The table below gives distance to the site's neighbours and change in volume per atom for 12 point defects in crystals that contain bismuth. All values were obtained from PBEsol calculations carried out in VASP.

```
crystal,crystal structure,defect,mean distance to neighbours (Å),change in volume (%)
CuBi,NiAs type,"Mg-doped, cell of 32 atoms",2.7902,-1.132
In2Au3Pd6Bi,I4/mmm,"Mg-doped, cell of 24 atoms",2.9047,-0.067
Ba2Pd4BiAs3,I4mm,25% Cu,2.5314,-0.741
AlInBi2,P-4m2,"Ga-doped, cell of 32 atoms",2.7602,-0.006
BiVO4,I4_1/a,"Si-doped, cell of 24 atoms",2.1274,-7.905
La5Bi3,P6_3/mcm,8.33% Sn,3.4928,-0.092
LuBi,rock salt,25% Si,3.0100,-5.389
Mg4GaBi,R-3m,"Zn-doped, cell of 24 atoms",3.0494,-1.178
Bi,R-3m,3.12% Pb,3.1119,-0.220
Al2RuBiO6,R3,12.5% Mn,1.9758,0.272
TlBiSe2,R-3m,"Co-doped, +2% biaxial strain in the (0001) plane, cell of 28 atoms",2.5986,-4.915
Bi3Sb,R3m,"14.3% Ge, +1.5% biaxial strain in the (0001) plane",3.0773,-0.231
```

The change in volume per atom ranges from -7.905 % for Si-doped BiVO4 to 0.272 % for Al2RuBiO6 with 12.5% Mn. The data give no clear sign that the distance to the site's neighbours depends on the change in volume per atom.